Each row is one of 10 films with (010) faces. The columns hold the mean nearest-neighbour distance and surface energy. We calculated them in the chgnet package with CHGNet 0.3.0+D3(BJ).

| crystal | crystal structure | film | mean nearest-neighbour distance (Å) | surface energy (J/m²) |
|---|---|---|---|---|
| Al2Ga2SbAsP2(010) | Cm | 10.0 Å | 2.383 | 0.618 |
| ZrHfO4(010) | P2_1/m | 7.2 Å | 2.031 | 1.154 |
| GeSnO4(010) | Cmmm | 6.6 Å | 1.923 | 1.059 |
| HfO2(010) | Pca2_1 | 5.0 Å | 2.005 | 1.709 |
| MgZn2CdO4(010) | Amm2 | 12.0 Å | 1.969 | 1.998 |
| AlGa4InN6(010) | Cm | 9.8 Å | 1.916 | 1.351 |
| TaNbO5(010) | P2_1/m | 5.7 Å | 1.887 | 0.662 |
| TiPtSi(010) | Pnma | 7.6 Å | 2.459 | 1.632 |
| Cd2SnO4(010) | Pbam | 5.0 Å | 2.108 | 0.952 |
| SiGeO4(010) | Cmmm | 12.4 Å | 1.802 | 1.149 |

Sort the crystals by the surface energy, and the mean nearest-neighbour distance shows no clear pattern. The surface energy spans a range from 0.618 J/m² for Al2Ga2SbAsP2(010) to 1.998 J/m² for MgZn2CdO4(010).